## Electron affinity, ionisation energy, surface energy and band gap across films that contain hydrogen

The table lists 15 films that contain hydrogen with their electron affinity, ionisation energy, surface energy and band gap. I calculated all values with PBEsol in the unnamed plane-wave code.

```
crystal             crystal structure    film  electron affinity (eV)  ionisation energy (eV)  surface energy (J/m²)  band gap (eV)
ScZn2Te3H(11-20)                P-6m2   9.7 Å                   4.331                   4.830                    0.3          0.499
CdHClO(11-20)                  P6_3mc   7.3 Å                   4.179                   7.186                    0.4          3.007
Cd2H2BrClO2(11-20)               P3m1   3.7 Å                   4.037                   7.394                    0.3          3.357
HC2N3(110)                     Cmc2_1   3.9 Å                   3.890                   6.444                    0.4          2.554
SrCdSnH2(11-20)                  P3m1   9.5 Å                   3.807                   4.318                    0.6          0.510
RbGaSbH(11-20)                   P3m1   6.5 Å                   2.794                   3.869                    0.4          1.075
Cs2PtH3F3(110)                   Fmm2   6.2 Å                   2.735                   5.439                    0.1          2.704
CaPbH4(100)                    Pmn2_1   9.0 Å                   2.450                   3.172                    0.4          0.722
MgH2(001)                      rutile  13.5 Å                   2.143                   5.289                    0.8          3.146
Li2HIO(001)                      Pnma  13.0 Å                   1.982                   5.835                    0.2          3.853
Li2HCl(10-10)                    R-3m   5.8 Å                   1.713                   5.516                    0.2          3.803
LaH3(110)                       Fm-3m   5.8 Å                   1.646                   2.543                    1.0          0.897
Li4HN(110)                     I4_1/a   8.5 Å                   1.625                   3.520                    0.9          1.895
LiH(110)                    rock salt  12.6 Å                   1.496                   4.190                    0.8          2.694
NaHO(010)                      P2_1/m  10.1 Å                   1.419                   4.097                    0.4          2.678
```

Where the ionisation energy is higher, the band gap is usually larger too. I note an exception in ScZn2Te3H(11-20) and Li4HN(110). The ionisation energy is 4.830 eV for ScZn2Te3H(11-20) and 3.520 eV for Li4HN(110), and the band gap is 0.499 eV and 1.895 eV, so the band gap of ScZn2Te3H(11-20) is smaller.